The table below gives the mean nearest-neighbour distance, formation energy and density of 9 crystals of three elements, calculated with MACE-MPA-0 in MACE. The column of mean atomic mass follows directly from each formula rather than from the calculations.

| crystal | mean nearest-neighbour distance (Å) | formation energy (eV/atom) | mean atomic mass (u) | density (g/cm³) |
|---|---|---|---|---|
| YCo2Ir3 (Cmmm) | 2.58 | −0.25 | 131 | 13.6 |
| W2Si3Ge (Imma) | 2.61 | −0.25 | 87 | 10.4 |
| ZrTeO (half-Heusler) | 2.80 | −0.84 | 78 | 5.8 |
| Nb5Mn5Si6 (P31m) | 2.48 | −0.44 | 57 | 6.5 |
| Cu4PbP10 (R3m) | 2.25 | −0.10 | 51 | 4.6 |
| TiRuSi2 (Pmn2_1) | 2.47 | −0.60 | 51 | 6.1 |
| LaScO3 (R3c) | 2.15 | −3.67 | 46 | 5.6 |
| B2SbP (P-4m2) | 2.08 | 0.12 | 44 | 4.9 |
| MgSnO3 (R3m) | 2.01 | −1.82 | 38 | 4.6 |

Crystals with a larger mean nearest-neighbour distance tend to have a higher mean atomic mass as well. One departure from the tendency involves ZrTeO and YCo2Ir3. Although ZrTeO has the larger mean nearest-neighbour distance of the two, at 2.80 Å against 2.58 Å, its mean atomic mass of 78 u is lower than the 131 u of YCo2Ir3. YCo2Ir3 and W2Si3Ge have nearly the same mean nearest-neighbour distance (2.58 Å and 2.61 Å) but clearly different mean atomic masses (131 u and 87 u). Of the crystals listed, ZrTeO has the largest mean nearest-neighbour distance (2.80 Å) and MgSnO3 the smallest mean nearest-neighbour distance (2.01 Å).